For 18 crystals of space group Pmm2 that contain nickel I calculated the degree of spin polarisation near the Fermi level, net spin moment per atom and density of states near the Fermi level with PBEsol, using GPAW, and collected the results below.

```
crystal      degree of spin polarisation (%)  net moment per atom (μB)  DOS within 0.2 eV of the Fermi level (states/eV per atom)
NiAg2GeO4                                 24                     0.082                                                       0.30
MnNiAs                                    47                     0.715                                                       0.53
MnFeCoNi5                                 10                     1.292                                                       0.85
Fe2Ni2PdPt3                               52                     1.143                                                       0.89
HfFeCoNi                                  66                     0.908                                                       0.94
Fe2Ni4PtIr                                21                     1.153                                                       0.99
Mn2Ni4PdPt                                13                     1.134                                                       1.04
MnNi2Pt                                    6                     1.237                                                       1.13
Co3Ni2Cu3                                 69                     0.715                                                       1.16
Mn2CoNi4Pt                                27                     1.094                                                       1.18
MnCoNi6                                   53                     1.054                                                       1.19
Co3Ni2Pd3                                 76                     0.969                                                       1.21
CoNi2Cu2Rh                                58                     0.606                                                       1.24
MnNiPd2                                   12                     1.076                                                       1.25
FeNi6Pt                                   69                     0.864                                                       1.25
MnCoNi5Pd                                 32                     0.990                                                       1.38
Co2Ni3Pd2Pt                               74                     0.885                                                       1.42
NiPd2Rh                                   13                     0.418                                                       1.70
```

Within this table, knowing the degree of spin polarisation near the Fermi level doesn't help much in guessing the density of states near the Fermi level. Averaged over the 7 crystals that contain palladium, the density of states near the Fermi level is 1.27 states/eV per atom. For the rest it is 0.98 states/eV per atom.